## Computed maximum zone-centre phonon frequency without LO shift, bulk modulus and density for crystals of three elements

Using SevenNet, I obtained the maximum zone-centre phonon frequency without LO shift, bulk modulus and density of 8 crystals of three elements at the SevenNet-0 level. These calculated values are listed in the table.

```
crystal            max. phonon at Γ, no LO shift (cm⁻¹)  bulk modulus (GPa)  density (g/cm³)
YVRu2 (P4/mmm)                                   268.27                 170             8.60
PtW3Si5 (Imm2)                                   324.54                 198            11.56
Zr2SeC (P6_3/mmc)                                415.12                 134             6.80
Hg4TeSe3 (P3m1)                                  154.81                  39             7.48
TaNbC (R3m)                                      563.98                 235            11.13
Ti6CN5 (Cmmm)                                    576.19                 277             5.28
Mn2FePd9 (P4/mmm)                                168.64                 106            10.30
Mg6TeSe5 (P3m1)                                  291.30                  43             3.29
```

The bulk modulus ranges from 39 GPa for Hg4TeSe3 to 277 GPa for Ti6CN5. On the whole, the maximum zone-centre phonon frequency without LO shift rises with the bulk modulus: where the bulk modulus is higher, the maximum zone-centre phonon frequency without LO shift is mostly higher too. I find a departure from this tendency in YVRu2 and Zr2SeC. The bulk modulus is 170 GPa for YVRu2 and 134 GPa for Zr2SeC, so it is higher for YVRu2, yet the maximum zone-centre phonon frequency without LO shift of YVRu2, 268.27 cm⁻¹, is lower than the 415.12 cm⁻¹ of Zr2SeC. The mean bulk modulus is 72 GPa among the 3 crystals that contain selenium and 197 GPa among those that do not.